Calculated net spin moment per atom and surface energy of films with (110) faces

I calculated net spin moment per atom and surface energy for 10 films with (110) faces with PBE, using GPAW. The results are collected in the table below.

```
crystal        crystal structure    film  net moment per atom (μB)  surface energy (J/m²)
HfCoSi(110)         half-Heusler  10.2 Å                     0.000                   1.69
Ta2CoMo(110)             Heusler   4.5 Å                     0.000                   2.43
FeSbO4(110)               I4_1md   7.1 Å                     0.389                   0.75
MnAlInCu(110)               P4mm   6.3 Å                     0.754                   0.98
ZrMnInAu(110)               P4mm   7.4 Å                     0.780                   0.98
MnAlAu2(110)             Heusler   9.0 Å                     1.040                   0.97
TiMnCo2(110)             Heusler   6.2 Å                     1.101                   2.26
Co2NiIr(110)                Pmmm   8.4 Å                     1.165                   2.03
MnCrTe2(110)              P4/mmm   5.7 Å                     2.184                   0.23
FeCo(110)              CsCl type  12.1 Å                     2.268                   2.30
```

Comparing the net spin moment per atom with the surface energy, I find no consistent pattern.